# Calculated substitution energy and distance to the site's neighbours of mercury-doped crystals

The table below gives the substitution energy and distance to the site's neighbours of 9 mercury-doped crystals. All values come from PBE calculations carried out in GPAW.

| crystal | crystal structure | defect | substitution energy (eV) | mean distance to neighbours (Å) |
|---|---|---|---|---|
| Zn2CdS3 | R3 | Hg-doped, cell of 24 atoms | 1.441 | 2.5581 |
| AlGaBAs3 | C222_1 | Hg-doped, cell of 24 atoms | 0.833 | 2.5800 |
| Al2AsP | P3m1 | Hg-doped, cell of 36 atoms | 2.155 | 2.6059 |
| Ga3AlAs4 | P3m1 | Hg-doped, cell of 32 atoms | 1.796 | 2.6286 |
| GaInAs2 | R3m | Hg-doped, cell of 28 atoms | 1.193 | 2.6371 |
| ZnCu2GeSe4 | I-42m | Hg-doped, cell of 32 atoms | 0.641 | 2.6690 |
| Li3As | P6/mmm | Hg-doped, cell of 32 atoms | 1.085 | 2.7253 |
| GaInSb2 | R3m | Hg-doped, cell of 28 atoms | 0.667 | 2.8010 |
| ZnTe | zinc blende | Hg-doped, cell of 32 atoms | 0.627 | 2.8350 |

Crystals with a higher substitution energy mostly have a smaller distance to the site's neighbours. One exception concerns Hg-doped Al2AsP and Hg-doped Zn2CdS3: Hg-doped Al2AsP has the higher substitution energy, 2.155 eV compared with 1.441 eV, but its distance to the site's neighbours, 2.6059 Å, is larger than the 2.5581 Å of Hg-doped Zn2CdS3. Averaged over the 3 crystals that contain aluminium, the distance to the site's neighbours is 2.6048 Å. For the rest of the table it is 2.7043 Å. Hg-doped ZnTe shows the largest distance to the site's neighbours in the table (2.8350 Å), while Hg-doped Zn2CdS3 shows the smallest (2.5581 Å). Each defect is neutral, and its energy counts atoms as exchanged with the pure elements.